# Point defects in crystals that contain gallium: maximum gap near the Fermi level, change in volume per atom and distance to the site's neighbours

The table holds 9 point defects in crystals that contain gallium with their maximum gap near the Fermi level, change in volume per atom and distance to the site's neighbours, all calculated with PBEsol using GPAW.

```
crystal,crystal structure,defect,max. gap near the Fermi level (eV),change in volume (%),mean distance to neighbours (Å)
AlGaIn2S6,R3,"Pb-doped, cell of 30 atoms",0.262,1.447,2.77
AlGa3Sb2As2,P-4m2,16.7% Zn,0.360,-0.750,2.46
GaAs,I-4m2,"Te-doped, −3% biaxial strain in the (001) plane, cell of 32 atoms",0.371,1.726,2.66
Ga3InP4,P-43m,12.5% Si,0.473,0.991,2.43
Ga3AlAs4,I222,"Zn-doped, +0.5% biaxial strain in the (100) plane, cell of 32 atoms",0.590,-0.490,2.43
AlGa2As3,Cmc2_1,"Si-doped, cell of 24 atoms",0.648,-0.033,2.42
GaCuS2,I-42d,"Al-doped, cell of 32 atoms",0.807,-0.254,2.28
GaAlAs2,Cm,"In-doped, cell of 32 atoms",1.032,1.220,2.60
AlGaS3,R-3,12.5% Si,1.343,-0.155,2.41
```

The distance to the site's neighbours of Pb-doped AlGaIn2S6, 2.77 Å, is the largest distance to the site's neighbours here, while that of Al-doped GaCuS2, 2.28 Å, is the smallest distance to the site's neighbours. Crystals with a larger maximum gap near the Fermi level mostly have a smaller distance to the site's neighbours, though not in every case. One exception is In-doped GaAlAs2: its maximum gap near the Fermi level is larger than that of Ga3InP4 with 12.5% Si (1.032 eV against 0.473 eV), yet its distance to the site's neighbours is larger (2.60 Å against 2.43 Å).